Below are density of states near the Fermi level and formation energy of 14 crystals of three elements, calculated with PBE using VASP. The mean atomic mass is not a computed result, it follows from the formula.

| crystal | structure | mean atomic mass (u) | DOS within 0.2 eV of the Fermi level (states/eV per atom) | formation energy (eV/atom) |
|---|---|---|---|---|
| Si2P2O | I4/mmm | 26.82 | 0.207 | -0.6663 |
| Mg2CuAg | P4/mmm | 55.01 | 0.294 | -0.1692 |
| Zr2CS | P6_3/mmc | 56.63 | 0.204 | -1.4154 |
| MnFe4Co3 | Cmmm | 56.89 | 0.624 | -0.0071 |
| CuAgS2 | P2_1/c | 58.88 | 0.394 | -0.0559 |
| TiWC2 | P4/mmm | 63.93 | 0.381 | -0.4732 |
| Cr2PI | Amm2 | 65.47 | 0.673 | -0.0041 |
| FeNi6Os | C2/m | 74.78 | 1.144 | 0.0238 |
| GePb3C6 | Cm | 76.63 | 0.283 | 0.8985 |
| Mo4Ge3Sn | R3m | 90.05 | 0.719 | 0.3408 |
| Y2AlAg5 | R-3m | 93.02 | 0.579 | -0.2858 |
| TaCr2W2 | I4/mmm | 130.52 | 0.469 | 0.0621 |
| Ir7SiGe | P3m1 | 160.69 | 1.023 | 0.0710 |
| AgAuPb6 | R-3m | 193.50 | 0.452 | 0.0747 |

The highest formation energy belongs to GePb3C6 (0.8985 eV/atom) and the lowest to Zr2CS (-1.4154 eV/atom). A higher mean atomic mass usually goes with a higher formation energy. Compare Y2AlAg5 and Cr2PI: the mean atomic mass of Y2AlAg5 is higher (93.02 u against 65.47 u), while its formation energy is lower (-0.2858 eV/atom against -0.0041 eV/atom). TaCr2W2 and GePb3C6 also break the trend: TaCr2W2 has the higher mean atomic mass (130.52 u against 76.63 u), yet its formation energy is lower (0.0621 eV/atom against 0.8985 eV/atom). The formation energy averages 0.4368 eV/atom over the 3 crystals that contain germanium and -0.2651 eV/atom over the rest.